Each row is one of 6 crystals that contain tellurium, with its density, Young's modulus and Debye temperature as calculated with PET-OMat-S in UPET.

```
crystal       structure  density (g/cm³)  Young's modulus (GPa)  elastic Debye temperature (K)
Al2CuAgTe4          I-4            5.145                  49.16                         204.72
Al2TeS2          I4_1md            3.104                  41.76                         260.37
Cd4TeSeS2            Cm            5.073                  40.91                         187.37
Al3AgAsPTe2  I2_12_12_1            4.316                  39.25                         204.76
MnCd3Te4          P-43m            5.350                  31.99                         152.06
GeSn2TeSe3           P1            5.633                  28.19                         150.27
```

On the whole, Young's modulus and Debye temperature go up together, in the sense that crystals whose Young's modulus is higher mostly have a higher Debye temperature. One exception is Al2CuAgTe4 against Al2TeS2: Al2CuAgTe4 has the higher Young's modulus (49.16 GPa against 41.76 GPa), yet its Debye temperature is lower, 204.72 K against 260.37 K.

Averaging the Young's modulus over the 3 crystals that contain aluminium gives 43.39 GPa. Over the others it gives 33.70 GPa. Of all the crystals here, Al2CuAgTe4 gives the highest Young's modulus, 49.16 GPa, and GeSn2TeSe3 the lowest Young's modulus, 28.19 GPa.